## The shear modulus and Debye temperature of crystals of two elements

The table summarizes SevenNet-l3i5 results from SevenNet for the shear modulus and Debye temperature of 11 crystals of two elements. Unlike the other columns, the mean atomic mass comes from the formula alone rather than from the calculations.

<table>
<tr><th>crystal</th><th>structure</th><th>shear modulus (GPa)</th><th>elastic Debye temperature (K)</th><th>mean atomic mass (u)</th></tr>
<tr><td>GaN</td><td>rock salt</td><td>100.7</td><td>584.5</td><td>41.87</td></tr>
<tr><td>Si5Sn3</td><td>Pm</td><td>27.9</td><td>296.8</td><td>62.07</td></tr>
<tr><td>Zr3O2</td><td>R-3c</td><td>64.2</td><td>417.1</td><td>61.13</td></tr>
<tr><td>MoN</td><td>WC type</td><td>105.5</td><td>531.8</td><td>54.98</td></tr>
<tr><td>AuPt</td><td>WC type</td><td>44.0</td><td>198.2</td><td>196.03</td></tr>
<tr><td>Ti3Ru5</td><td>Im-3m</td><td>67.8</td><td>372.5</td><td>81.12</td></tr>
<tr><td>Si7C</td><td>Pmm2</td><td>47.1</td><td>558.8</td><td>26.08</td></tr>
<tr><td>NiF2</td><td>P4_2/mnm</td><td>40.0</td><td>434.8</td><td>32.23</td></tr>
<tr><td>NbMo3</td><td>Fm-3m</td><td>33.3</td><td>247.9</td><td>95.19</td></tr>
<tr><td>TiO2</td><td>P3_121</td><td>8.7</td><td>247.8</td><td>26.62</td></tr>
<tr><td>Co3Cu2</td><td>C2/m</td><td>77.9</td><td>439.1</td><td>60.78</td></tr>
</table>

The shear modulus spans from 8.7 GPa for TiO2 up to 105.5 GPa for MoN. There is a general trend for the shear modulus to be higher where the Debye temperature is higher. Si5Sn3 does not fit this tendency: its Debye temperature is higher than that of AuPt (296.8 K against 198.2 K), yet its shear modulus is lower (27.9 GPa against 44.0 GPa).